### Computed net spin moments per atom of selected crystals that contain oxygen

The table lists the net spin moments per atom of 6 crystals that contain oxygen, calculated with LDA in Quantum ESPRESSO. Relaxation of the structures had been carried out beforehand with r2SCAN. Mean atomic masses are given for reference and were obtained from the formulae, not from the calculations.

| crystal | structure | net moment per atom (μB) | mean atomic mass (u) |
|---|---|---|---|
| BaSc2FeO6 | R-3 | 0.200 | 37.9 |
| VCrO4 | Cmcm | 0.500 | 27.8 |
| Sr2MgReO6 | I4/m | 0.000 | 48.2 |
| Ba2TaRuO6 | P4/mmm | 0.039 | 65.3 |
| CrAsO4 | Cmcm | 0.499 | 31.8 |
| Ti2NbMoO8 | C222 | 0.210 | 34.4 |

On the whole, the mean atomic mass is lower where the net spin moment per atom is larger, although the tendency is not strict. An exception is seen for Ba2TaRuO6 and Sr2MgReO6: Ba2TaRuO6 has the larger net spin moment per atom of the two (0.039 μB against 0.000 μB), yet its mean atomic mass is higher (65.3 u against 48.2 u). At the ends of the range of the net spin moment per atom stand VCrO4 (0.500 μB) and Sr2MgReO6 (0.000 μB).